**Computed Fermi velocity and density of states near the Fermi level for crystals of three elements**

This table collects the Fermi velocity and density of states near the Fermi level of 12 crystals of three elements. Each value was calculated in VASP with PBEsol.

| crystal | structure | mean Fermi velocity (×10⁵ m/s) | DOS within 0.2 eV of the Fermi level (states/eV per atom) |
|---|---|---|---|
| Cs2NF | Imm2 | 1.84 | 1.3 |
| Ni2PF | P3m1 | 1.86 | 0.6 |
| ScNbNi2 | Pm | 2.06 | 0.7 |
| Co2PtRh | P2/m | 2.36 | 1.4 |
| ZrNbN2 | P3m1 | 2.89 | 0.7 |
| Ti2ZnSn | Pmmm | 3.22 | 0.8 |
| VWC2 | P-3m1 | 3.41 | 0.6 |
| Ti2MnFe | P4/mmm | 3.93 | 0.6 |
| TaNi2Pb | Heusler | 4.65 | 0.5 |
| TiAlN2 | P4/mmm | 6.74 | 0.2 |
| TaGe2B | R3m | 7.39 | 0.3 |
| LiCu2Ge | Heusler | 10.79 | 0.2 |

For most pairs of crystals, the one with the higher Fermi velocity has the lower density of states near the Fermi level. Ti2ZnSn and Ni2PF run against this tendency. Ti2ZnSn has the higher Fermi velocity of the two (3.22 ×10⁵ m/s and 1.86 ×10⁵ m/s), while its density of states near the Fermi level is higher (0.8 states/eV per atom and 0.6 states/eV per atom). Although the Fermi velocity of Cs2NF (1.84 ×10⁵ m/s) is close to that of Ni2PF (1.86 ×10⁵ m/s), their density of states near the Fermi level differs clearly: 1.3 states/eV per atom against 0.6 states/eV per atom.